## Data for point defects in crystals that contain niobium: change in volume per atom and distance to the site's neighbours

The following table contains calculated values of the change in volume per atom and distance to the site's neighbours for 9 point defects in crystals that contain niobium. The calculations were carried out in VASP with r2SCAN.

```
crystal,crystal structure,defect,change in volume (%),mean distance to neighbours (Å)
Ti2Ta2NbC5,R3m,20% P,9.13,2.604
Ta2Nb3N5,C2,10% As,6.37,2.408
Nb3Ge,Pm-3n,"Sb-doped, cell of 32 atoms",1.07,2.940
NbRu3,Cu3Au type,11.1% Zr,0.57,2.791
Zr4NbN5,C2/m,10% O,0.41,2.387
TaNbVN3,Amm2,6.67% C,0.30,2.162
Zr3NbN4,I4/mmm,12.5% O,0.15,2.318
TaNb2P3,C2,8.33% Mo,-0.51,2.507
Nb3Pt,Pm-3n,25% Ni,-1.37,2.832
```

The values of the change in volume per atom and of the distance to the site's neighbours show no evident relation to each other in this table. Ti2Ta2NbC5 with 20% P is found to have the largest change in volume per atom in the table (9.13 %), while Nb3Pt with 25% Ni has the smallest (−1.37 %).